Given: the mean nearest-neighbour distance and effective hole mass of 13 crystals of space group Cm that contain sulfur, as calculated with PBE in SIESTA.

| crystal | mean nearest-neighbour distance (Å) | hole mass (mₑ) |
|---|---|---|
| Pb3TeSeS | 3.018 | 0.21 |
| Cd8Te6SeS | 2.724 | 0.17 |
| Cd2SeS | 2.585 | 0.28 |
| Cd3HgS4 | 2.575 | 0.28 |
| ZnCd4SeS4 | 2.508 | 0.33 |
| Mg7ZnTeSeS6 | 2.490 | 0.57 |
| Zn3Cd5S8 | 2.454 | 0.38 |
| Mg5Zn3TeSeS6 | 2.451 | 0.50 |
| GaInS3 | 2.447 | 1.09 |
| ZnHgS2 | 2.427 | 0.24 |
| Mg2Zn2SeS3 | 2.405 | 0.50 |
| Zn4SeS3 | 2.362 | 0.36 |
| Be3HgS4 | 2.164 | 0.66 |

As a tendency, the effective hole mass is smaller where the mean nearest-neighbour distance is larger. An exception: Mg7ZnTeSeS6 has a larger mean nearest-neighbour distance than ZnHgS2 (2.490 Å against 2.427 Å), and still its effective hole mass of 0.57 mₑ is larger than that of ZnHgS2, 0.24 mₑ. Pb3TeSeS has the largest mean nearest-neighbour distance in the table, 3.018 Å. Be3HgS4 has the smallest mean nearest-neighbour distance, 2.164 Å.